Computed band gap, electronic permittivity and volume per atom of crystals that contain indium

This table lists the band gap, electronic permittivity and volume per atom of 11 crystals that contain indium, as calculated with r2SCAN in the unnamed code.

| crystal | structure | band gap (eV) | electronic relative permittivity | volume per atom (Å³) |
|---|---|---|---|---|
| InF3 | R-3c | 5.13 | 2.23 | 14.787 |
| LiInS2 | I-42d | 2.71 | 4.61 | 22.829 |
| ScInW2O8 | P-3m1 | 3.57 | 3.42 | 17.989 |
| YSc3InN5 | R3m | 0.88 | 8.91 | 12.269 |
| In2TeS2 | I4_1md | 1.99 | 5.30 | 32.220 |
| LiMg2InS4 | I-42m | 3.29 | 4.16 | 22.784 |
| InTlPb2I6 | Amm2 | 2.31 | 6.13 | 42.044 |
| KInS2 | I4/mcm | 2.72 | 4.53 | 25.628 |
| TaNbIn2O8 | P2 | 3.93 | 4.66 | 12.094 |
| Al2GaInAsP3 | Cm | 1.46 | 8.74 | 22.241 |
| ScInF6 | R-3 | 6.91 | 2.17 | 15.323 |

Of all entries, YSc3InN5 has the highest electronic permittivity, at 8.91, and ScInF6 the lowest, at 2.17. In most cases, the crystals whose band gap is larger have a lower electronic permittivity. Compared with LiMg2InS4, TaNbIn2O8 has the larger band gap (3.93 eV against 3.29 eV), yet its electronic permittivity, at 4.66 against 4.16, is higher.